Results for crystals of space group R-3m: c-axis product of resistivity and mean free path and mean nearest-neighbour distance

The table lists the c-axis product of resistivity and mean free path and mean nearest-neighbour distance of 10 crystals of space group R-3m, which we calculate with PBE in VASP.

| crystal | c-axis product of resistivity and mean free path (×10⁻¹⁶ Ω m²) | mean nearest-neighbour distance (Å) |
|---|---|---|
| HfTiSi2 | 37.7 | 2.59 |
| TiAl4 | 25.1 | 2.80 |
| TaNbB2 | 19.8 | 2.30 |
| Li | 9.4 | 3.06 |
| ZrTaC2 | 9.6 | 2.27 |
| ZrVC2 | 8.8 | 2.18 |
| Li3In2 | 23.3 | 2.85 |
| In2Pd3 | 10.1 | 2.73 |
| CuMo3 | 16.0 | 2.73 |
| AgBi2 | 13.0 | 3.10 |

The c-axis product of resistivity and mean free path spans from 8.8 ×10⁻¹⁶ Ω m² for ZrVC2 to 37.7 ×10⁻¹⁶ Ω m² for HfTiSi2. For these crystals, knowing the c-axis product of resistivity and mean free path tells us little about the mean nearest-neighbour distance.